Results for films with (10-10) faces: minimum direct gap, ionisation energy and electron affinity

Below you find the minimum direct gap, ionisation energy and electron affinity for 9 films with (10-10) faces. The numbers are calculated values. We used LDA in SIESTA. Before these calculations, the structures had been relaxed with PBE.

| crystal | crystal structure | film | minimum direct gap (eV) | ionisation energy (eV) | electron affinity (eV) |
|---|---|---|---|---|---|
| SiC(10-10) | P6_3mc | 5.4 Å, H-capped | 3.10 | 5.2 | 2.14 |
| Rb2SnF6(10-10) | P-3m1 | 10.7 Å | 5.06 | 7.5 | 2.50 |
| GaAs(10-10) | wurtzite | 14.0 Å | 0.67 | 5.0 | 4.34 |
| Sc2AlN3(10-10) | P-3m1 | 8.1 Å | 0.80 | 4.0 | 3.32 |
| MgO(10-10) | wurtzite | 8.6 Å | 2.93 | 5.5 | 2.78 |
| Zn3Cd3TeSe3S2(10-10) | P31m | 18.9 Å | 1.26 | 5.7 | 4.47 |
| ZnS(10-10) | P6_3mc | 7.8 Å | 0.83 | 5.1 | 4.28 |
| HgTe(10-10) | P3_221 | 6.9 Å | 0.89 | 5.0 | 4.14 |
| ZnSe(10-10) | wurtzite | 3.5 Å | 2.50 | 5.9 | 3.42 |

Of all crystals here, Rb2SnF6(10-10) has the highest ionisation energy: 7.5 eV. Sc2AlN3(10-10) has the lowest ionisation energy: 4.0 eV. Crystals with a higher ionisation energy tend to have a larger minimum direct gap as well.

Zn3Cd3TeSe3S2(10-10) and SiC(10-10) break the pattern. Zn3Cd3TeSe3S2(10-10) has the higher ionisation energy, at 5.7 eV against 5.2 eV. Its minimum direct gap, 1.26 eV, is smaller than the 3.10 eV of SiC(10-10). SiC(10-10) (5.2 eV) and ZnS(10-10) (5.1 eV) are nearly level in the ionisation energy. In the minimum direct gap they are clearly apart, at 3.10 eV and 0.83 eV.